### Films that contain platinum compared by density of states near the Fermi level and mean nearest-neighbour distance

Here you will find 12 films that contain platinum, each with its density of states near the Fermi level and mean nearest-neighbour distance as calculated in GPAW at the PBE level.

```
crystal,crystal structure,film,DOS within 0.2 eV of the Fermi level (states/eV per atom),mean nearest-neighbour distance (Å)
Sc2Mn3Pt5Sb5(110),–,"11 Å, Sc at the surface",0.33,2.66
ZnGa8Pt(010),C222,17.3 Å,0.36,2.58
PdPtSi2(010),P2_1/m,7.1 Å,0.37,2.40
PdPtSiGe(010),Pmc2_1,18.5 Å,0.40,2.45
Al2NiPt(100),Pmn2_1,6.2 Å,0.46,2.48
Li2InPt3(11-20),–,"8 Å, In at the surface",0.48,2.65
Pt2Te3S(10-10),–,"14 Å, S at the surface",0.52,2.61
CoPtSiGe(100),P2_1,9.6 Å,0.55,2.39
PdPt3Bi8(0001),R-3,7.8 Å,0.60,2.77
Pt2W5Si5Ge3(100),–,"8 Å, Pt at the surface",0.74,2.60
CoPtGe2(100),Pmn2_1,7.2 Å,0.76,2.38
PtSn2(111),fluorite,3.8 Å,0.78,2.81
```

Sorting the crystals by mean nearest-neighbour distance does not bring any clear order into the density of states near the Fermi level.